**Crystals that contain gallium, with calculated density and elastic constant C44**

This page collects calculated values of density and elastic constant C44 for 11 crystals that contain gallium. All calculations were carried out in UPET 0.3.1 with PET-MAD-S 1.6.

| crystal | structure | density (g/cm³) | C44 (GPa) |
|---|---|---|---|
| LiMg2GaS4 | I-42m | 2.5 | 31.71 |
| Ca4GaSb | R-3m | 2.9 | 22.06 |
| LiGaS2 | P3m1 | 2.9 | 13.66 |
| GaIn5P6 | P3m1 | 4.6 | 27.44 |
| Al3Ga3Sb5P | P3m1 | 4.7 | 28.71 |
| AlGaTlSb3 | P3m1 | 5.8 | 19.08 |
| Al3Ga3Cu2 | P-4m2 | 5.9 | 10.56 |
| GaCuTe2 | I-42d | 5.9 | 33.45 |
| AlGa4N5 | R-3m | 6.8 | 133.56 |
| GaN | rock salt | 7.4 | 218.58 |
| HfGaN2F | P-6m2 | 8.2 | 10.13 |

The density is highest for HfGaN2F and lowest for LiMg2GaS4, with values of 8.2 g/cm³ and 2.5 g/cm³ respectively. In this set of crystals, the density shows no clear dependence on the elastic constant C44. Calculations of this kind do not show whether all of these crystals can be made, and some of them exist only on paper.